**Calculated band gap and formation energy of crystals that contain lead**

Calculated values (r2SCAN, VASP) of the band gap and formation energy are listed for 16 crystals that contain lead. No calculation is needed for the mean atomic mass, which follows from the formula.

```
crystal           structure  band gap (eV)  mean atomic mass (u)  formation energy (eV/atom)
Si5Ge6Pb               P3m1           0.00                  65.3                      0.1254
Sr2NbPbO6              I4/m           0.00                  57.1                     −2.6346
PtPbTeSe             P4/mmm           0.00                 152.2                     −0.1510
Ge12SnPb3                Pm           0.00                 100.7                      0.1229
Ta4V6SiPb             P-3m1           0.00                 105.4                     −0.1116
Mn4Co8PbSb3           Pm-3m           0.00                  79.0                     −0.1210
Cd3PbSe4              Pm-3m           0.00                 107.5                     −0.6098
Si3Ge5Pb2                C2           0.19                  86.2                      0.1382
Pb8Se5S3               Pmm2           0.62                 134.3                     −0.6722
MgZn2PbTe4            P-4m2           1.05                 109.1                     −0.5655
Ag2PbO2                C2/c           1.55                  91.0                     −0.6657
ZrTiFe2Pb2Bi2O12         C2           1.58                  63.8                     −2.0476
Ba3PbO4                Amm2           2.23                  85.4                     −2.4553
ZrTi2Pb3O9             Pmm2           2.46                  63.5                     −2.6343
Zr2TiPb3O9               Pm           3.00                  66.4                     −2.6919
ZrHf2Pb3O9             Amm2           3.12                  80.9                     −2.8225
```

Ag2PbO2 and ZrTiFe2Pb2Bi2O12 have nearly the same band gap (1.55 eV and 1.58 eV) but clearly different formation energies: −0.6657 eV/atom and −2.0476 eV/atom. The formation energy tends to be lower where the band gap is larger. Counterexample: MgZn2PbTe4 and Sr2NbPbO6. Band gap: 1.05 eV and 0.00 eV. Formation energy: −0.5655 eV/atom and −2.6346 eV/atom. So MgZn2PbTe4 has the larger band gap and yet the higher formation energy. Si3Ge5Pb2 and PtPbTeSe also depart from the tendency: the band gap of Si3Ge5Pb2, 0.19 eV, is larger than that of PtPbTeSe, 0.00 eV, but the formation energy of Si3Ge5Pb2, 0.1382 eV/atom, is higher than that of PtPbTeSe, −0.1510 eV/atom.